The following table gathers calculated values of the electron affinity, effective hole mass and layer spacing for 6 sheets that contain sulfur. All of them come from rev-vdW-DF2 calculations carried out in Quantum ESPRESSO 7.5.

```
crystal,form,electron affinity (eV),hole mass (mₑ),layer spacing (Å)
GeS,3 layers,3.754,1.868,5.265
MoS2,2 layers,4.454,1.141,6.190
WS2,2 layers,4.155,1.032,6.230
Sc2Ge2S5,2 layers,5.208,0.747,15.163
PtSn2S6,2 layers,5.055,0.502,5.686
PtSnS4,2 layers,5.244,0.459,5.593
```

Of the crystals in the table, Sc2Ge2S5 has the largest layer spacing, at 15.163 Å, and GeS the smallest, at 5.265 Å. No clear connection between the layer spacing and the electron affinity emerges from these data.